## Young's modulus and maximum zone-centre phonon frequency without LO shift for a set of crystals that contain aluminium

This table gives the Young's modulus and maximum zone-centre phonon frequency without LO shift of 8 crystals that contain aluminium. The figures were calculated, using SevenNet-l3i5 within SevenNet 0.13.0. The column of mean atomic masses needs no calculation, since it comes straight from the formula.

```
crystal      structure  Young's modulus (GPa)  max. phonon at Γ, no LO shift (cm⁻¹)  mean atomic mass (u)
NbAlO4        P2_12_12                  231.7                                   790                 30.65
AlCoCuIr         I-4m2                  119.2                                   288                 85.42
LaScAl2O6        Fm-3m                  288.5                                   797                 33.38
AlAsO4          P3_221                   57.4                                   959                 27.65
Ti3Al2Mo3C4       P3m1                  209.0                                   653                 44.45
AlInN2O8            C2                   43.9                                  1032                 24.82
ScAlAs2         P4/mmm                   79.1                                   241                 55.45
Al2In3As3P2         Cm                   78.9                                   404                 68.51
```

The mean atomic mass and the maximum zone-centre phonon frequency without LO shift tend to move in opposite directions: a higher mean atomic mass mostly goes with a lower maximum zone-centre phonon frequency without LO shift. Compare AlCoCuIr with ScAlAs2. The mean atomic mass is 85.42 u for AlCoCuIr and 55.45 u for ScAlAs2, so AlCoCuIr has the higher mean atomic mass, but its maximum zone-centre phonon frequency without LO shift is higher: 288 cm⁻¹ against 241 cm⁻¹. For the maximum zone-centre phonon frequency without LO shift, the extremes are AlInN2O8 (1032 cm⁻¹) and ScAlAs2 (241 cm⁻¹), the former being the highest and the latter the lowest. If we separate out the 4 crystals that contain oxygen, their mean maximum zone-centre phonon frequency without LO shift comes to 894 cm⁻¹, compared with 396 cm⁻¹ for the rest.